**Crystals that contain iodine: transverse speed of sound and effective electron mass**

The table below holds calculated values of transverse speed of sound and effective electron mass for 10 crystals that contain iodine. All of them come from PBEsol runs in VASP.

```
crystal     structure  transverse speed of sound (km/s)  electron mass (mₑ)
K3IO            Pm-3m                               2.2               0.310
Sr2BIN2          R-3m                               2.0               0.371
Cu2ICl          P-4m2                               1.6               0.176
MgZnAsI          P3m1                               1.5               0.156
CsRb3I2Br2       I4mm                               1.4               0.291
CsNa3I4         Pm-3m                               1.3               0.305
Na4SrSe2I2     P4/mmm                               1.3               0.268
CsI         CsCl type                               1.3               0.271
Li2AgI3        Cmc2_1                               1.1               0.311
LiAg5I6          P31m                               1.0               0.193
```

Of all entries, Sr2BIN2 reaches the largest effective electron mass (0.371 mₑ), while MgZnAsI stays at the smallest (0.156 mₑ). The table reveals no clear link between the effective electron mass and the transverse speed of sound.